# Computed minimum direct gap, ionisation energy and electron affinity of films that contain silicon

Listed below are 13 films that contain silicon together with their minimum direct gap, ionisation energy and electron affinity. These quantities were computed with PBE0@PBE, and the calculations were run in GPAW 26.7.0. The atomic positions and cell shapes were taken from earlier relaxations carried out with PBEsol.

```
crystal	crystal structure	film	minimum direct gap (eV)	ionisation energy (eV)	electron affinity (eV)
SiGeO4(110)	I4_1md	8.6 Å	5.66	10.23	4.57
Si2Ge3Sn(100)	I-4m2	4.1 Å, H-capped	2.85	5.42	2.57
Si3Ge(001)	P2/m	20.1 Å, H-capped	1.83	5.02	3.20
Hf3SiO8(100)	Cmmm	9.9 Å	4.46	8.08	3.62
KAgSiO3(001)	C2/c	5.0 Å	4.94	5.99	1.15
ZrSiC2(11-20)	P6_3mc	8.2 Å	2.43	4.38	2.05
LaTaSi2O8(100)	I-4m2	3.4 Å	4.57	8.34	3.80
Si3Cl(111)	–	9 Å, H-capped, Cl at the surface	2.90	6.39	4.20
SiO2(0001)	P3_121	7.3 Å	6.33	10.27	3.97
SiGeN2O(100)	P2_1	19.2 Å	5.34	8.17	2.94
Y2Si2O7(110)	C2/m	16.1 Å	6.74	8.06	1.32
Si2Ge(001)	C2/m	10.0 Å, H-capped	2.78	5.63	3.05
Si3GeSn2(100)	I-4m2	4.1 Å, H-capped	2.81	5.59	2.78
```

Among the crystals in the table, Y2Si2O7(110) has the largest minimum direct gap, at 6.74 eV, and Si3Ge(001) has the smallest minimum direct gap, at 1.83 eV. As a rule, though with some deviations, the crystals whose ionisation energy is higher are also those whose minimum direct gap is larger. A counterexample is provided by LaTaSi2O8(100) and Y2Si2O7(110). With an ionisation energy of 8.34 eV, LaTaSi2O8(100) exceeds the 8.06 eV of Y2Si2O7(110) in this respect, yet its minimum direct gap is smaller: 4.57 eV, as opposed to 6.74 eV for Y2Si2O7(110). A further exception is found for Hf3SiO8(100) and KAgSiO3(001): Hf3SiO8(100) has the higher ionisation energy of the two (8.08 eV against 5.99 eV), yet its minimum direct gap of 4.46 eV is smaller than that of KAgSiO3(001) (4.94 eV).